For 9 films with (11-20) faces that contain carbon we calculated the work function and density of states near the Fermi level with LDA, using GPAW 26.7.0. The results are collected in the table below. Keep in mind that the geometries come from an earlier relaxation with PBEsol.

```
crystal           crystal structure                    film  work function (eV)  DOS within 0.2 eV of the Fermi level (states/eV per atom)
Hf4Ta6C5(11-20)                   –  8 Å, Hf at the surface               3.501                                                       0.90
Ti2CS(11-20)               P6_3/mmc                   7.9 Å               4.088                                                       0.50
Ta2C(11-20)                       –  8 Å, Ta at the surface               4.167                                                       0.83
TiNbC2(11-20)                  R-3m                   6.2 Å               4.250                                                       0.55
Si13Sn2C5(11-20)                  –  8 Å, Sn at the surface               4.302                                                       0.28
Si13Ge2C5(11-20)                  –  8 Å, Ge at the surface               4.633                                                       0.28
NbSiC2(11-20)                   R3m                   4.8 Å               4.638                                                       0.28
Si3C(11-20)                       –  8 Å, Si at the surface               4.831                                                       0.29
Si2GeC(11-20)                  P3m1                   5.1 Å               5.161                                                       0.42
```

- Sorting by density of states near the Fermi level and by work function gives broadly opposite orders, since crystals with a higher density of states near the Fermi level tend to have a smaller work function.
- When Si2GeC(11-20) and Si13Sn2C5(11-20) are compared, the tendency is reversed: Si2GeC(11-20) has the higher density of states near the Fermi level, 0.42 states/eV per atom against 0.28 states/eV per atom, yet its work function is larger, 5.161 eV against 4.302 eV.
- Si3C(11-20) and Si13Ge2C5(11-20) form a further exception. Si3C(11-20) has 0.29 states/eV per atom for its density of states near the Fermi level and Si13Ge2C5(11-20) has 0.28 states/eV per atom, so the density of states near the Fermi level of Si3C(11-20) is higher. Even so, Si3C(11-20) has a work function of 4.831 eV, which is larger than the 4.633 eV of Si13Ge2C5(11-20).
- The 5 crystals that contain silicon have a mean density of states near the Fermi level of 0.31 states/eV per atom. The others average 0.70 states/eV per atom.